The table below lists change in volume per atom, distance to the site's neighbours and substitution energy for 17 point defects in crystals that contain silicon, all calculated with SevenNet-0 in SevenNet 0.13.0.

| crystal | crystal structure | defect | change in volume (%) | mean distance to neighbours (Å) | substitution energy (eV) |
|---|---|---|---|---|---|
| YRu2Si2 | I4/mmm | Ca-doped, cell of 25 atoms | 0.29 | 3.2496 | 0.80 |
| Ta2Si | I4/mcm | Sn-doped, cell of 24 atoms | 0.81 | 3.1017 | 1.98 |
| Ta5Si3 | I4/mcm | Sb-doped, cell of 32 atoms | 1.58 | 2.8862 | 1.15 |
| PdPt3Si3Ge | Pm | Sb-doped, cell of 32 atoms | 2.08 | 2.8666 | 0.38 |
| WSi2 | I4/mmm | Gd-doped, cell of 27 atoms | 4.00 | 2.7885 | 0.47 |
| Si7Ge | P3m1 | Bi-doped, cell of 32 atoms | 1.53 | 2.6583 | 1.13 |
| SiGe2Sn | P-4m2 | As-doped, cell of 32 atoms | 0.28 | 2.5823 | 0.02 |
| UOs2Si2 | I4/mmm | As-doped, cell of 40 atoms | 0.54 | 2.5412 | 0.78 |
| Co2Si | Pnma | Fe-doped, cell of 24 atoms | 0.39 | 2.5265 | 0.15 |
| CoSi2 | fluorite | Sn-doped, cell of 24 atoms | 3.18 | 2.4321 | 1.27 |
| CoWSi4 | P4/mmm | Mn-doped, cell of 24 atoms | -0.62 | 2.3629 | 0.01 |
| Co2NiSi6 | P-3m1 | As-doped, cell of 36 atoms | 0.89 | 2.3582 | 0.42 |
| Si3Ge3N8 | R3 | S-doped, cell of 28 atoms | 3.88 | 2.1881 | 2.15 |
| Si3GeSn2C4 | R3m | B-doped, cell of 30 atoms | 0.84 | 2.1286 | -0.18 |
| HfSiO4 | F-43m | Ag-doped, cell of 24 atoms | 1.42 | 1.9888 | 11.67 |
| SiO2 | P4_2/mnm | F-doped, cell of 24 atoms | 2.67 | 1.9686 | 1.51 |
| Si4GeC3 | P-43m | N-doped, cell of 32 atoms | -4.54 | 1.9296 | -3.73 |

For N-doped Si4GeC3 the distance to the site's neighbours is 1.9296 Å, the smallest in the set, whereas Ca-doped YRu2Si2 reaches 3.2496 Å, the largest. Distance to the site's neighbours and substitution energy show no clear relation here. With distance to the site's neighbours values of 1.9888 Å and 1.9686 Å, Ag-doped HfSiO4 and F-doped SiO2 are nearly matched, whereas their substitution energy comes out at 11.67 eV and 1.51 eV.

For these defects, the charge is neutral and the reference for exchanged atoms is the pure elements.